The following table holds calculated Debye temperature and Young's modulus for 12 crystals that contain antimony. We run all calculations with PET-OMAD-S in UPET.

```
crystal	structure	elastic Debye temperature (K)	Young's modulus (GPa)
Ga2InBi2Sb	P3m1	169	47
AlGaIn2Sb4	P3m1	213	56
In3SbAs2	Imm2	214	59
Ga3InSb3N	R3m	217	57
Al2GaIn3Sb6	P3m1	218	58
In4SbAsP2	P-42m	240	66
Ga4Sb3P	P-43m	264	76
Al2GaSb2As	I-4m2	283	76
Al3GaSb3P	Amm2	286	73
Li9BiSb2	Immm	291	52
PbSb2O6	P-31m	339	111
B5Sb2P3	R3m	619	231
```

The table places B5Sb2P3 at one end of the Young's modulus range, with 231 GPa, and Ga2InBi2Sb at the other, with 47 GPa. The table shows a tendency for Young's modulus and Debye temperature to rise together. One departure is seen for In3SbAs2, whose Young's modulus of 59 GPa is higher than the 52 GPa of Li9BiSb2, while its Debye temperature of 214 K is lower than the 291 K of Li9BiSb2. For the 4 crystals that contain phosphorus, the mean Young's modulus is 112 GPa. For all others it is 64 GPa.